This table gathers the mean nearest-neighbour distance, bulk modulus, density and minimum optical phonon frequency of 7 crystals of three elements, all computed at the PBE+D3(BJ) level with GPAW.

| crystal | mean nearest-neighbour distance (Å) | bulk modulus (GPa) | density (g/cm³) | min. optical phonon at Γ (cm⁻¹) |
|---|---|---|---|---|
| In3SbP2 (P3m1) | 2.5905 | 55.1 | 5.150 | 32.4 |
| Pt2SnS6 (P-31m) | 2.4176 | 41.3 | 6.426 | 80.6 |
| GeSeS (P-3m1) | 2.4935 | 39.7 | 4.891 | 29.0 |
| HfPtSe4 (P2/m) | 2.5751 | 39.4 | 8.520 | -84.1 |
| HfSnS4 (P-3m1) | 2.5597 | 38.2 | 5.339 | 26.7 |
| Al2SeS (P3m1) | 2.3846 | 32.5 | 2.979 | 25.0 |
| Ga2TeSe (P6_3mc) | 2.5166 | 29.1 | 5.263 | 18.4 |

Broadly speaking, bulk modulus and minimum optical phonon frequency increase together in this table. The trend fails for HfPtSe4 against Al2SeS: HfPtSe4 leads in bulk modulus (39.4 GPa against 32.5 GPa), but its minimum optical phonon frequency is lower (-84.1 cm⁻¹ against 25.0 cm⁻¹).

Where the table lists a negative phonon frequency, the value is in fact imaginary. The structure in this form is therefore not stable.